### Band gaps for crystals that contain oxygen

Calculations with PBE+SOC in the unnamed code supplied the band gaps shown here for 9 crystals that contain oxygen. Values of mean atomic mass follow from the formula alone.

| crystal | structure | mean atomic mass (u) | band gap (eV) |
|---|---|---|---|
| BiOF | P4/nmm | 81 | 2.81 |
| BaSnO3 | cubic perovskite | 61 | 0.48 |
| ZrO2 | P4_2/nmc | 41 | 4.06 |
| BaZrO3 | cubic perovskite | 55 | 3.21 |
| MnO2 | CdI2 type | 29 | 2.15 |
| LaAlO3 | cubic perovskite | 43 | 3.49 |
| GeO2 | rutile | 35 | 1.91 |
| CdAl2O4 | spinel | 33 | 2.90 |
| KTaO3 | cubic perovskite | 54 | 2.02 |

Comparing mean atomic mass with band gap across the entries reveals no clear pattern. Among all entries, ZrO2 shows the largest band gap (4.06 eV) and BaSnO3 the smallest (0.48 eV).